### Point defects in crystals that contain manganese: change in volume per atom, density of states near the Fermi level and maximum atomic spin moment

Below are 6 point defects in crystals that contain manganese with their change in volume per atom, density of states near the Fermi level and maximum atomic spin moment. All values come from HSE06 calculations run in the unnamed plane-wave code.

```
crystal	crystal structure	defect	change in volume (%)	DOS within 0.4 eV of the Fermi level (states/eV per atom)	max. spin moment of an atom (μB)
MnPt3	Cu3Au type	Sn-doped, cell of 32 atoms	1.1	0.450	4.37
MnPd	CsCl type	Fe-doped, cell of 32 atoms	-0.5	0.411	4.54
MnNi3	Cu3Au type	Pt-doped, cell of 32 atoms	1.7	0.373	3.97
MnRu2Sb	Heusler	Co-doped, cell of 32 atoms	-0.4	0.367	4.15
MnB2	P6/mmm	Mg-doped, cell of 24 atoms	2.0	0.128	3.79
MnFe2O4	spinel	Pt-doped, cell of 28 atoms	0.8	0.013	4.32
```

At the two ends of the change in volume per atom range are Mg-doped MnB2, with 2.0 %, and Fe-doped MnPd, with -0.5 %. There is a general tendency for the change in volume per atom to be smaller in crystals where the maximum atomic spin moment is larger. An exception appears with Sn-doped MnPt3, whose maximum atomic spin moment of 4.37 μB exceeds that of Co-doped MnRu2Sb (4.15 μB). Its change in volume per atom, 1.1 %, is nevertheless larger than that of Co-doped MnRu2Sb, -0.4 %.